The effective electron mass and band gap of 10 crystals that contain gallium were calculated with WC, using GPAW, and are given in the table. The mean atomic mass is fixed by the formula and is not a result of the runs.

```
crystal      structure  electron mass (mₑ)  band gap (eV)  mean atomic mass (u)
YGaO3             R-3c                0.51            3.8                  41.3
GaBN2              R3m                0.44            2.7                  27.1
GaAgO2            R-3m                0.31            0.6                  52.4
GaAgO2        P6_3/mmc                0.31            0.6                  52.4
ScGa2InO6        P-3m1                0.29            2.0                  39.5
LiGaSeS     I2_12_12_1                0.27            2.5                  46.9
GaInO3        P6_3/mmc                0.18            1.4                  46.5
NaGa2TlTe4        I422                0.17            0.8                 109.7
Ga2In2AsP3        Amm2                0.05            0.5                  67.1
AlGa4As5           I-4                0.04            0.7                  68.0
```

Effective electron mass spans from 0.04 mₑ for AlGa4As5 to 0.51 mₑ for YGaO3. Mean atomic mass tends to be lower where effective electron mass is larger. Compare GaAgO2 (R-3m) and GaInO3. GaAgO2 (R-3m) has a larger effective electron mass (0.31 mₑ vs 0.18 mₑ), but its mean atomic mass is higher: 52.4 u vs 46.5 u.

Compared with measurement, band gaps calculated with WC are usually too small.